We calculated the ionisation energy, electron affinity and minimum direct gap of 9 films with (100) faces with PBE+D3(BJ). The calculations were run in CP2K 2026.2. The results are in the table. The structures used here come from an earlier relaxation with r2SCAN.

| crystal | crystal structure | film | ionisation energy (eV) | electron affinity (eV) | minimum direct gap (eV) |
|---|---|---|---|---|---|
| AlGa4As5(100) | Imm2 | 8.1 Å | 4.9 | 3.8 | 1.11 |
| Ca4P2O(100) | I4/mmm | 4.5 Å | 3.1 | 1.8 | 1.31 |
| Al4GaP5(100) | Imm2 | 7.8 Å | 5.7 | 4.2 | 1.50 |
| AlGa2N3(100) | Imm2 | 4.7 Å | 5.3 | 4.0 | 1.49 |
| AlGa2Sb2As(100) | Imm2 | 4.3 Å | 4.9 | 4.1 | 0.86 |
| SrBiClO2(100) | Cmcm | 8.5 Å | 5.7 | 4.2 | 1.53 |
| BaCdPF(100) | P4/nmm | 8.7 Å | 3.6 | 2.5 | 1.14 |
| Mg2Ge3O8(100) | C2/m | 14.6 Å | 5.4 | 2.3 | 3.40 |
| GaAlN2(100) | P-4m2 | 11.0 Å | 5.6 | 3.6 | 2.29 |

In most cases, a larger minimum direct gap goes with a higher ionisation energy. There may be exceptions. The trend does not hold for Ca4P2O(100) and AlGa2Sb2As(100). Ca4P2O(100) has a minimum direct gap of 1.31 eV and AlGa2Sb2As(100) one of 0.86 eV. Still, the ionisation energy of Ca4P2O(100) is lower: 3.1 eV against 4.9 eV. Mg2Ge3O8(100) and Al4GaP5(100) are also an exception. Mg2Ge3O8(100) has the larger minimum direct gap (3.40 eV against 1.50 eV), but its ionisation energy is lower (5.4 eV against 5.7 eV). Taking only the 3 crystals that contain phosphorus, the mean ionisation energy is 4.1 eV. Taking all the others, it is 5.3 eV.